We consider 14 crystals that contain gallium. Their effective electron mass and minimum direct gap were calculated at the LDA level with SIESTA and are listed in the table. All structures used here were relaxed beforehand with PBE. Unlike the other columns, the mean atomic mass is fixed by the formula and was not calculated.

| crystal | mean atomic mass (u) | electron mass (mₑ) | minimum direct gap (eV) |
|---|---|---|---|
| GaAlSb2 (Cm) | 85 | 0.023 | 0.34 |
| Ga2HgS4 (P-42m) | 67 | 0.157 | 1.18 |
| Al5GaSb2As4 (P1) | 62 | 0.075 | 0.77 |
| Al3Ga2As5 (R3m) | 60 | 0.055 | 0.80 |
| Ga5InP6 (Cm) | 54 | 0.089 | 1.04 |
| Al2Ga3In3P8 (P3m1) | 53 | 0.118 | 0.69 |
| GaInO3 (C2/m) | 47 | 0.186 | 1.22 |
| AlGa3InN5 (R3m) | 42 | 0.141 | 0.91 |
| Ga3InO6 (Cm) | 42 | 0.197 | 1.50 |
| Ga2Ge2O7 (C2/c) | 36 | 0.278 | 2.25 |
| Al2GaInO6 (Cm) | 33 | 0.272 | 1.88 |
| ScAlGaN3 (P3m1) | 31 | 0.286 | 2.62 |
| AlGaO3 (Cm) | 29 | 0.306 | 2.91 |
| GaAl3N4 (P3m1) | 26 | 0.276 | 3.35 |

The minimum direct gap and the effective electron mass broadly rise together: a larger minimum direct gap usually goes with a larger effective electron mass. Al3Ga2As5 runs against this trend. Its minimum direct gap is larger than that of Al2Ga3In3P8 (0.80 eV against 0.69 eV), yet its effective electron mass is smaller (0.055 mₑ against 0.118 mₑ). GaAl3N4 and ScAlGaN3 also depart from the trend. Although GaAl3N4 has the larger minimum direct gap of the two, 3.35 eV compared with 2.62 eV, its effective electron mass is smaller, 0.276 mₑ against 0.286 mₑ. Among these crystals, GaAl3N4 has the largest minimum direct gap, 3.35 eV, and GaAlSb2 the smallest, 0.34 eV. Averaged over the 3 crystals that contain nitrogen, the minimum direct gap is 2.29 eV. For the remaining crystals, the average is 1.33 eV.